# The substitution energy, distance to the site's neighbours and change in volume per atom of indium-doped crystals from calculation

The calculations used PBEsol as implemented in VASP. They were carried out for 12 indium-doped crystals. The table gives the resulting substitution energy, distance to the site's neighbours and change in volume per atom.

```
crystal	crystal structure	defect	substitution energy (eV)	mean distance to neighbours (Å)	change in volume (%)
TlMo3Te3	P6_3/m	In-doped, cell of 28 atoms	0.301	3.52	-0.477
WMoSi3Ge	P4mm	In-doped, cell of 24 atoms	1.533	2.73	2.032
ZnCr2O4	I4_1/amd	In-doped, cell of 28 atoms	1.852	2.08	3.203
ZnNi2O4	I4_1/a	In-doped, cell of 28 atoms	0.166	2.05	2.909
Al2Cu	P2/m	In-doped, cell of 36 atoms	0.936	2.79	1.647
Mg2TiGeO6	R3	In-doped, cell of 40 atoms	6.925	2.14	1.797
Sc5AlN6	C2/m	In-doped, cell of 24 atoms	4.813	2.28	1.097
HgSiN2	R3m	In-doped, cell of 28 atoms	1.207	2.04	3.061
Cu2HgSiS4	Pmn2_1	In-doped, cell of 32 atoms	0.106	2.63	0.836
LiGaPb2O6	P-31m	In-doped, cell of 30 atoms	-0.325	2.19	-0.711
Mg2HfSiAs4	I-4	In-doped, cell of 32 atoms	0.786	2.63	1.737
ScAlGa2O6	R3	In-doped, cell of 40 atoms	1.226	2.14	2.179
```

Crystals with a larger change in volume per atom mostly have a smaller distance to the site's neighbours. An exception appears with In-doped WMoSi3Ge and In-doped LiGaPb2O6. With 2.032 %, In-doped WMoSi3Ge has the larger change in volume per atom, while In-doped LiGaPb2O6 has -0.711 %. The distance to the site's neighbours of In-doped WMoSi3Ge, 2.73 Å, is larger than the 2.19 Å of In-doped LiGaPb2O6. The distance to the site's neighbours ranges from 2.04 Å for In-doped HgSiN2 to 3.52 Å for In-doped TlMo3Te3.

The energies are for neutral defects. The pure elements serve as the source and sink of exchanged atoms.